# Calculated density, minimum direct gap and mean nearest-neighbour distance for crystals that contain copper

I calculated the density, minimum direct gap and mean nearest-neighbour distance of 14 crystals that contain copper with PBE, using GPAW, and the values are collected in the table below.

| crystal | structure | density (g/cm³) | minimum direct gap (eV) | mean nearest-neighbour distance (Å) |
|---|---|---|---|---|
| Cu2GeO2 | C2/c | 5.8 | 1.50 | 1.91 |
| Cu2Se | Pn-3m | 4.7 | 1.49 | 2.28 |
| ScZn2CuSe4 | I-42m | 4.8 | 1.40 | 2.48 |
| ScCuSe2 | I-42d | 4.5 | 1.32 | 2.50 |
| NaCuH2Se2 | Pccm | 3.3 | 1.13 | 1.91 |
| AlGaCu2S4 | I-4 | 3.8 | 1.04 | 2.30 |
| Cu4SnP10 | R3m | 4.1 | 0.85 | 2.26 |
| KCuCl2 | P4/mmm | 2.9 | 0.82 | 2.88 |
| KLiCu2Te2 | P-3m1 | 5.0 | 0.79 | 2.82 |
| InCu7O4 | P2/m | 5.8 | 0.73 | 1.92 |
| RbLiCu2Te2 | P-3m1 | 5.3 | 0.71 | 2.84 |
| Cu2O | Pn-3m | 5.9 | 0.45 | 1.87 |
| MgCu2SnS4 | I-4 | 3.9 | 0.28 | 2.36 |
| GaCuS2 | R3m | 4.2 | 0.26 | 2.29 |

Minimum direct gap and mean nearest-neighbour distance don't seem to be connected here in any obvious way. The spread in minimum direct gap is set by Cu2GeO2, at 1.50 eV, and GaCuS2, at 0.26 eV.